### The distance to the site's neighbours, substitution energy and density of states near the Fermi level of point defects in crystals that contain aluminium from calculation

Every value in the table below is a calculated one: the unnamed code was used with PBEsol to obtain the distance to the site's neighbours, substitution energy and density of states near the Fermi level of 10 point defects in crystals that contain aluminium.

```
crystal     crystal structure                      defect  mean distance to neighbours (Å)  substitution energy (eV)  DOS within 0.4 eV of the Fermi level (states/eV per atom)
TiAl2W3C2                P3m1   V-doped, cell of 32 atoms                             2.03                    -1.339                                                        0.5
AlAgTe2                    Pm  Ni-doped, cell of 32 atoms                             2.48                    -0.586                                                        0.4
AlCo2Si2                P-3m1  Ir-doped, cell of 45 atoms                             2.53                     0.269                                                        0.3
Al6CoNiCu2               P3m1  Li-doped, cell of 30 atoms                             2.58                     0.663                                                        0.2
AlGaSbP                   R3m  Ge-doped, cell of 28 atoms                             2.46                     0.780                                                        0.1
Al5Mo                    R-3c  Hg-doped, cell of 48 atoms                             2.84                     0.914                                                        0.2
Zr2AlRh4Pb               R-3m  Ta-doped, cell of 32 atoms                             2.64                     0.998                                                        0.6
Al3Ni2                  P-3m1  Fe-doped, cell of 45 atoms                             2.51                     1.031                                                        0.3
TaNbAl6                  C2/m  Hg-doped, cell of 48 atoms                             2.86                     1.201                                                        0.2
AlNi                CsCl type  Hf-doped, cell of 32 atoms                             2.68                     2.966                                                        0.5
```

At one end of the range is Hg-doped TaNbAl6, whose distance to the site's neighbours is largest in the table at 2.86 Å, and at the other end is V-doped TiAl2W3C2, whose distance to the site's neighbours is smallest, at 2.03 Å. As a rule, though not without exceptions, the crystals whose distance to the site's neighbours is larger also have a higher substitution energy. Not every pair follows this pattern. Compare Ir-doped AlCo2Si2 and Ge-doped AlGaSbP: Ir-doped AlCo2Si2 has the larger distance to the site's neighbours, 2.53 Å to 2.46 Å, and still its substitution energy, 0.269 eV, is lower than the 0.780 eV of Ge-doped AlGaSbP.

The defects are taken as neutral. Their energies are given for atoms exchanged with the pure elements.